For 10 lanthanum-doped crystals, the distance to the site's neighbours, maximum gap near the Fermi level and change in volume per atom were calculated with PBE using Quantum ESPRESSO 7.5. The results are collected in the following table.

| crystal | crystal structure | defect | mean distance to neighbours (Å) | max. gap near the Fermi level (eV) | change in volume (%) |
|---|---|---|---|---|---|
| BaTiO3 | R3m | La-doped, −1.6% biaxial strain in the (0001) plane, cell of 35 atoms | 2.76 | 2.0 | -1.967 |
| BaSnS2 | P2_1/c | La-doped, cell of 32 atoms | 2.98 | 1.5 | -1.839 |
| BaLiF3 | cubic perovskite | La-doped, cell of 40 atoms | 2.75 | 6.5 | -1.251 |
| SrClF | P4/nmm | La-doped, cell of 24 atoms | 2.54 | 5.4 | -0.691 |
| Ba2SrZr3O9 | P-3m1 | La-doped, cell of 30 atoms | 2.95 | 3.3 | -0.356 |
| SrTiO3 | cubic perovskite | La-doped, cell of 40 atoms | 2.74 | 2.1 | 0.166 |
| Y2O3 | Ia-3 | La-doped, cell of 40 atoms | 2.41 | 4.1 | 1.297 |
| ZrHf2TiO8 | I-42m | La-doped, cell of 48 atoms | 2.44 | 3.3 | 3.055 |
| CsHgF3 | cubic perovskite | La-doped, cell of 35 atoms | 2.32 | 1.0 | 4.198 |
| Hf3TiO8 | I-42m | La-doped, cell of 24 atoms | 2.44 | 3.5 | 6.207 |

Of all crystals listed, La-doped BaLiF3 shows the largest maximum gap near the Fermi level (6.5 eV). At the other end of the range stands La-doped CsHgF3, with 1.0 eV. No clear relation between distance to the site's neighbours and maximum gap near the Fermi level can be seen in this table. Although the distance to the site's neighbours of La-doped BaTiO3 (2.76 Å) is close to that of La-doped BaLiF3 (2.75 Å), the two differ clearly in maximum gap near the Fermi level, with 2.0 eV against 6.5 eV.